Listed here are 7 crystals of space group P2_1/m with their mean nearest-neighbour distance, maximum atomic spin moment and lattice parameter b, all calculated at the PBEsol level using the unnamed code.

| crystal | mean nearest-neighbour distance (Å) | max. spin moment of an atom (μB) | b (Å) |
|---|---|---|---|
| CoNiPd2Pt2 | 2.581 | 2.05 | 2.6954 |
| CoNiRu | 2.482 | 1.05 | 2.5556 |
| HfVS4 | 2.435 | 0.93 | 3.5532 |
| FeCo | 2.395 | 2.56 | 3.9474 |
| Co2SiGe | 2.280 | 0.30 | 3.0008 |
| Mn2CoNiP2 | 2.219 | 2.37 | 3.4102 |
| VWO4 | 1.918 | 1.00 | 2.8343 |

The values give no clear sign that lattice parameter b and maximum atomic spin moment are connected in this set. The largest maximum atomic spin moment belongs to FeCo (2.56 μB), the smallest maximum atomic spin moment to Co2SiGe (0.30 μB).